# Comparing mean nearest-neighbour distance and electron affinity among films with (0001) faces

Below, 9 films with (0001) faces are compared by their mean nearest-neighbour distance and electron affinity, each calculated with LDA as implemented in Quantum ESPRESSO 7.5.

```
crystal        crystal structure                    film  mean nearest-neighbour distance (Å)  electron affinity (eV)
Si3N4(0001)               P6_3/m                   4.3 Å                               1.6582                   4.765
Ge3N4(0001)               P6_3/m                   7.7 Å                               1.7838                   5.331
Al2O3(0001)                    –  9 Å, Al at the surface                               1.7847                   1.965
Al3InO6(0001)                  –  9 Å, In at the surface                               1.8229                   2.752
LiNbO3(0001)                 R-3                   4.6 Å                               1.8890                   2.840
In2O3(0001)                 R-3c                   4.8 Å                               2.0064                   4.632
CdSnO3(0001)                 R-3                   9.9 Å                               2.0654                   4.995
Te(0001)                  P3_121                  11.9 Å                               3.0283                   5.115
K3P(0001)               P6_3/mmc                   9.7 Å                               3.2203                   1.996
```

The largest mean nearest-neighbour distance in the table belongs to K3P(0001) (3.2203 Å), and the smallest to Si3N4(0001) (1.6582 Å). We find no consistent pattern linking the mean nearest-neighbour distance to the electron affinity in this table.